## Calculated values of longitudinal speed of sound, mean nearest-neighbour distance and bulk modulus for crystals that contain selenium

The following table reports calculated longitudinal speed of sound, mean nearest-neighbour distance and bulk modulus for 17 crystals that contain selenium, obtained with SevenNet-0+D3(BJ) in SevenNet.

| crystal | structure | longitudinal speed of sound (km/s) | mean nearest-neighbour distance (Å) | bulk modulus (GPa) |
|---|---|---|---|---|
| HgSe | zinc blende | 2.7 | 2.68 | 48.1 |
| Sb4Te5Se | Cm | 3.0 | 2.97 | 44.4 |
| AlGaSe3 | Cm | 4.1 | 2.44 | 56.7 |
| ZnSe | zinc blende | 4.3 | 2.45 | 65.3 |
| Mg5SeS4 | Imm2 | 5.9 | 2.45 | 55.4 |
| HfTiSe4 | P2_1 | 3.5 | 2.59 | 59.0 |
| In2Sb2Te5Se | R3m | 2.7 | 2.96 | 40.3 |
| AlGaIn2Se6 | P-6m2 | 3.6 | 2.57 | 61.6 |
| Zn2Cd2SeS3 | R3m | 4.2 | 2.43 | 63.4 |
| ZnAl2Se2S2 | Cmm2 | 4.7 | 2.32 | 50.5 |
| CuBSeS | I2_12_12_1 | 5.4 | 2.04 | 107.5 |
| Mg3ZnCd2Se6 | P1 | 4.0 | 2.54 | 50.4 |
| Zn5SeS4 | Imm2 | 5.0 | 2.34 | 73.9 |
| MnCdSe2 | R3m | 3.6 | 2.55 | 51.3 |
| MgCdSe2 | R3m | 3.9 | 2.59 | 48.8 |
| Zn4TeSeS2 | P3m1 | 4.3 | 2.40 | 65.6 |
| Zn5HgSe2S4 | Cm | 4.3 | 2.38 | 67.0 |

With a bulk modulus of 107.5 GPa, CuBSeS stands at the upper end of the range, while In2Sb2Te5Se, at 40.3 GPa, marks the lower end. A larger mean nearest-neighbour distance is, for most of the crystals, accompanied by a lower bulk modulus.

This trend is not without exceptions. ZnSe has a larger mean nearest-neighbour distance than ZnAl2Se2S2 (2.45 Å against 2.32 Å), yet its bulk modulus is higher (65.3 GPa against 50.5 GPa). For the 7 crystals that contain sulfur, we obtain a mean bulk modulus of 69.0 GPa, while the rest average 52.6 GPa.